For 9 films that contain aluminium, the table gives the ionisation energy and minimum direct gap as calculated with PBEsol in VASP. The calculations start from structures relaxed earlier with PBE.

```
crystal          crystal structure    film  ionisation energy (eV)  minimum direct gap (eV)
AlBPN(11-20)                  P3m1   6.3 Å                     5.3                     1.84
AlInP2(11-20)                  R3m   8.1 Å                     5.5                     1.70
AlHO2(110)                    Pnma   4.1 Å                     6.6                     3.93
NaAlO2(010)                 Pna2_1   7.1 Å                     5.7                     2.98
Sc2AlN3(10-10)               P-3m1  13.4 Å                     4.0                     0.92
AlInAsP(11-20)                 R3m   4.1 Å                     5.6                     1.93
Al3AsN2(100)                  Imm2   6.6 Å                     5.4                     1.96
AlGa2SbAs2(100)               Imm2   8.4 Å                     4.8                     0.68
LiAlO2(11-20)                 R-3m   5.7 Å                     6.1                     3.51
```

The minimum direct gap ranges from 0.68 eV for AlGa2SbAs2(100) to 3.93 eV for AlHO2(110). The minimum direct gap and the ionisation energy tend to increase together across the table. A counterexample is AlBPN(11-20), whose minimum direct gap of 1.84 eV is larger than the 1.70 eV of AlInP2(11-20), while its ionisation energy, 5.3 eV, is lower than the 5.5 eV found for AlInP2(11-20).